## Computed density, Debye temperature and elastic constant C12 of crystals of three elements

Here we have 13 crystals of three elements. Their density, Debye temperature and elastic constant C12 were computed with PET-OMAD-S, using UPET 0.3.1.

```
crystal                density (g/cm³)  elastic Debye temperature (K)  C12 (GPa)
WMo2C3 (P-6m2)                   11.15                         683.45     176.15
AlInP2 (R3m)                      3.71                         354.93      50.14
LuPtSb (half-Heusler)            12.12                         235.92      68.40
ScAlPd2 (Heusler)                 7.55                         288.27     118.17
AlPO4 (I-4)                       2.14                         417.78     −25.90
YIn2N3 (P-3m1)                    7.60                         476.70     108.02
Sr6HfO8 (Fm-3m)                   5.43                         427.14      50.55
AlGa2N3 (I-4m2)                   5.21                         662.82      59.57
HfAlNi2 (Heusler)                 9.81                         308.60     131.52
InAu2Bi3 (P4/mmm)                12.72                          93.50      60.16
Sc3In2N5 (I4/mmm)                 6.14                         644.96      75.67
Y3PbC (Pm-3m)                     7.04                         346.15      28.22
RbLiSe (P4/nmm)                   3.68                         221.70      10.85
```

Looking at the density, InAu2Bi3 sits at the top with 12.72 g/cm³, while AlPO4 is at the bottom with 2.14 g/cm³. There is a clear tendency in the table for a higher elastic constant C12 to come with a higher density. Look at ScAlPd2 and InAu2Bi3 to see that the rule is not strict: ScAlPd2 has a higher elastic constant C12 (118.17 GPa against 60.16 GPa), but a lower density (7.55 g/cm³ against 12.72 g/cm³). Likewise, when we compare AlGa2N3 with Y3PbC, we see a higher elastic constant C12 for AlGa2N3 (59.57 GPa vs. 28.22 GPa) together with a lower density (5.21 g/cm³ vs. 7.04 g/cm³).